The following 10 crystals of two elements are listed with their density of states near the Fermi level and density, as calculated in VASP 6.6.1 with PBE.

```
crystal           DOS within 0.2 eV of the Fermi level (states/eV per atom)  density (g/cm³)
AlW (P4/mmm)                                                           0.57            11.27
WP (wurtzite)                                                          0.66            10.92
PbBi (P4/mmm)                                                          0.53            10.70
Hg3As2 (Pn-3m)                                                         0.51             8.76
TiAg (WC type)                                                         1.40             7.48
Zn5Sb (R32)                                                            0.28             6.26
NiSi (NiAs type)                                                       0.45             5.60
Mg2Sb3 (P-3m1)                                                         0.34             4.88
AlGa (CsCl type)                                                       0.43             4.50
CaIn (CsCl type)                                                       0.50             4.44
```

As a tendency, density is higher in crystals whose density of states near the Fermi level is higher. CaIn and Zn5Sb depart from this. The density of states near the Fermi level of CaIn is higher (0.50 states/eV per atom against 0.28 states/eV per atom), but its density is lower (4.44 g/cm³ against 6.26 g/cm³). Likewise, TiAg has a higher density of states near the Fermi level than AlW (1.40 states/eV per atom against 0.57 states/eV per atom) and still a lower density (7.48 g/cm³ against 11.27 g/cm³). The highest density belongs to AlW, at 11.27 g/cm³. The lowest belongs to CaIn, at 4.44 g/cm³.